Crystals that contain zinc, density, volume per atom and band gap from calculation

The density, volume per atom and band gap of 18 crystals that contain zinc were calculated with PBE+D3(BJ) in GPAW 26.7.0 and are tabulated below. The column for mean atomic mass reflects the formula alone, not the calculations.

| crystal | density (g/cm³) | volume per atom (Å³) | band gap (eV) | mean atomic mass (u) |
|---|---|---|---|---|
| ZnSiN2 (P3m1) | 4.8 | 10.52 | 0.734 | 30.4 |
| ZnCdC2O6 (R-3) | 4.7 | 10.58 | 3.245 | 29.8 |
| Mg2ZnSi3N6 (Cm) | 3.6 | 10.70 | 1.305 | 23.5 |
| ZnAg (R-3m) | 9.3 | 15.48 | 0.000 | 86.6 |
| NaZn3 (Cu3Au type) | 5.4 | 16.80 | 0.000 | 54.8 |
| Ta2ZnS4 (P-3m1) | 7.8 | 16.84 | 0.000 | 79.4 |
| Zn2Ga2S5 (P-3m1) | 4.6 | 17.40 | 0.000 | 47.8 |
| ZnS (P6_3mc) | 4.2 | 19.43 | 2.205 | 48.7 |
| Zn2Ga2Se5 (P-3m1) | 6.1 | 19.97 | 0.000 | 73.9 |
| ZnSe (P6_222) | 5.9 | 20.32 | 0.707 | 72.2 |
| MgZnCl4 (C2/m) | 3.0 | 21.56 | 4.397 | 38.6 |
| ZnGeAs2 (I-42d) | 5.3 | 22.57 | 0.184 | 72.0 |
| Zn2HgSbP (P4mm) | 7.0 | 23.08 | 0.000 | 96.8 |
| ZnTe (P6_222) | 6.4 | 25.16 | 0.583 | 96.5 |
| Ca2ZnAs2 (I4/mmm) | 3.6 | 27.28 | 0.169 | 59.1 |
| ZnTe (zinc blende) | 5.7 | 28.00 | 1.331 | 96.5 |
| ZnCdAsI (P3m1) | 5.4 | 29.15 | 0.224 | 94.9 |
| ZnCdTe2 (P3m1) | 5.8 | 31.07 | 0.794 | 108.2 |

Density and mean atomic mass tend to rise together, a higher density mostly going with a higher mean atomic mass. The tendency does not hold for ZnAg and ZnCdTe2: the density of ZnAg is higher (9.3 g/cm³ against 5.8 g/cm³), while its mean atomic mass is lower (86.6 u against 108.2 u).

That ZnCdTe2 is less dense than ZnAg while having heavier atoms follows from its volume per atom, 31.07 Å³ against 15.48 Å³. Of the crystals listed, ZnAg has the highest density (9.3 g/cm³) and MgZnCl4 the lowest density (3.0 g/cm³). The density of ZnSe (5.9 g/cm³) is close to that of ZnCdTe2 (5.8 g/cm³), while the mean atomic mass is 72.2 u and 108.2 u respectively.

Calculations of this kind do not show whether all of these crystals can be made, and some exist only on paper.